Effective hole masses of crystals that contain lanthanum

The table lists effective hole masses for 15 crystals that contain lanthanum, calculated with PBEsol in SIESTA. Relaxation of the structures had been done earlier, with r2SCAN. The mean atomic mass is given by the formula rather than calculated.

| crystal | hole mass (mₑ) | mean atomic mass (u) |
|---|---|---|
| LaTaPb2O6 (Fm-3m) | 0.510 | 83 |
| La2ScAlSe6 (Fm-3m) | 0.407 | 82 |
| LaTaO4 (P-4m2) | 6.293 | 64 |
| La2AlBiO6 (C2/m) | 2.019 | 61 |
| La3NbO7 (Cmcm) | 2.127 | 57 |
| La2YAlO6 (C2/m) | 1.354 | 49 |
| LaLuAl2O6 (P4/mmm) | 0.851 | 46 |
| KLaZr2O6 (I-42m) | 1.299 | 46 |
| LaYNb2O8 (P2) | 1.911 | 45 |
| La2ScAlO6 (C2/m) | 1.422 | 45 |
| La2YSc3O9 (P3m1) | 3.765 | 43 |
| La2Si2O7 (P2_1/m) | 1.886 | 41 |
| LaYAl2O6 (P2_1/c) | 1.536 | 38 |
| LiLaTi2O6 (I-42m) | 2.213 | 34 |
| LaScAl2O6 (I-42m) | 1.027 | 33 |

The largest effective hole mass belongs to LaTaO4, at 6.293 mₑ, and the smallest effective hole mass to La2ScAlSe6, at 0.407 mₑ. The table shows no clear relation between mean atomic mass and effective hole mass.